Using PBE in GPAW 26.7.0, we calculated the density and volume per atom of 17 crystals of space group Pmmn, and the results are listed below. Unlike the other columns, the mean atomic mass comes straight from the formula rather than from the calculations.

| crystal | density (g/cm³) | mean atomic mass (u) | volume per atom (Å³) |
|---|---|---|---|
| MgTi2O5 | 3.31 | 25.00 | 12.535 |
| CaMgF4 | 3.19 | 23.40 | 12.198 |
| Ta2O5 | 7.39 | 63.13 | 14.182 |
| Nb2O5 | 4.42 | 37.97 | 14.265 |
| TaMn | 12.55 | 117.94 | 15.606 |
| Ti2SiC | 4.23 | 33.96 | 13.326 |
| Zr2SiC | 5.70 | 55.64 | 16.203 |
| RuB2 | 7.52 | 40.90 | 9.031 |
| Hf2SiC | 10.38 | 99.27 | 15.882 |
| TaNi3 | 11.98 | 89.26 | 12.374 |
| MgZnO2 | 5.11 | 30.42 | 9.877 |
| ZnPbTeS | 6.84 | 108.06 | 26.240 |
| ZrHfS4 | 5.33 | 66.33 | 20.655 |
| AgSn | 8.35 | 113.29 | 22.528 |
| Au3Bi | 15.41 | 199.97 | 21.546 |
| NbNi3 | 9.04 | 67.25 | 12.357 |
| ZrTiGe2 | 6.61 | 71.09 | 17.847 |

- Crystals with a higher mean atomic mass tend to have a larger volume per atom as well, though there are exceptions.
- Exceptions exist. For TaNi3, the mean atomic mass is 89.26 u and the volume per atom 12.374 Å³, for Zr2SiC they are 55.64 u and 16.203 Å³, so the mean atomic mass of TaNi3 is higher while its volume per atom is smaller.
- The series Ti2SiC 13.326 Å³, Zr2SiC 16.203 Å³, Hf2SiC 15.882 Å³ swaps a single element for the next one down the same group, and the volume per atom goes up at some steps and down at others.